Computed maximum gap near the Fermi level, maximum shift of a host atom, defect formation energy and outward shift of the neighbours for barium vacancies

For 9 barium vacancies, the table gives the maximum gap near the Fermi level, maximum shift of a host atom, defect formation energy and outward shift of the neighbours as obtained from PBE calculations carried out with Quantum ESPRESSO.

| crystal | crystal structure | defect | max. gap near the Fermi level (eV) | max. shift of a host atom (Å) | defect formation energy (eV) | mean outward shift of neighbours (Å) |
|---|---|---|---|---|---|---|
| BaF2 | fluorite | Ba vacancy, cell of 23 atoms | 6.89 | 0.3 | 13.3 | 0.307 |
| BaPdF4 | I4/mcm | Ba vacancy, cell of 23 atoms | 1.51 | 0.4 | 9.7 | 0.213 |
| Ba2ZrO4 | I4/mmm | Ba vacancy, cell of 34 atoms | 3.27 | 0.3 | 7.4 | 0.175 |
| Ba2TaBiO6 | I4/m | Ba vacancy, cell of 29 atoms | 2.04 | 0.6 | 6.5 | 0.138 |
| BaZrO3 | P4/mmm | Ba vacancy, +1.5% biaxial strain in the (001) plane, cell of 29 atoms | 3.19 | 0.1 | 8.3 | 0.106 |
| Ba2ScTaO6 | P4/mmm | Ba vacancy, cell of 29 atoms | 1.76 | 0.1 | 8.0 | 0.066 |
| Ba3ZrSnO7 | I4mm | Ba vacancy (site 1 of 3), cell of 23 atoms | 2.61 | 0.1 | 8.0 | 0.056 |
| BaTiO3 | P4mm | Ba vacancy, −1% biaxial strain in the (001) plane, cell of 39 atoms | 2.13 | 0.1 | 8.1 | 0.046 |
| Ba2MgWO6 | Fm-3m | Ba vacancy, cell of 29 atoms | 2.78 | 0.1 | 8.6 | 0.039 |

The maximum gap near the Fermi level ranges from 1.51 eV for the Ba vacancy in BaPdF4 to 6.89 eV for the Ba vacancy in BaF2. For these crystals, the maximum gap near the Fermi level and the defect formation energy appear to be unrelated. Each defect is neutral, and its energy is given for atoms exchanged with the pure elements.